# Computed Poisson's ratio, elastic constant C44 and maximum zone-centre phonon frequency without LO shift for crystals of space group I-4m2

Listed below are 7 crystals of space group I-4m2 with their Poisson's ratio, elastic constant C44 and maximum zone-centre phonon frequency without LO shift, all calculated with r2SCAN using VASP.

```
crystal,Poisson's ratio,C44 (GPa),"max. phonon at Γ, no LO shift (cm⁻¹)"
AlIn2Sb3,0.2809,32.15,309
In3As2N,0.3157,38.20,391
In3AsP2,0.2837,43.37,321
SiGe,0.2070,75.03,479
AlGa2As3,0.2415,57.97,382
Be4CdSe3S2,0.2713,46.11,604
Si2Sn,0.2263,58.84,444
```

A higher Poisson's ratio mostly goes with a lower elastic constant C44 in this table. The tendency does not hold for In3As2N and AlIn2Sb3. Although In3As2N has a higher Poisson's ratio, 0.3157 against 0.2809, its elastic constant C44 of 38.20 GPa is higher than the 32.15 GPa of AlIn2Sb3. The Poisson's ratio ranges from 0.2070 for SiGe to 0.3157 for In3As2N. Crystals that contain indium, 3 in number, have a mean Poisson's ratio of 0.2934, while the rest average 0.2365.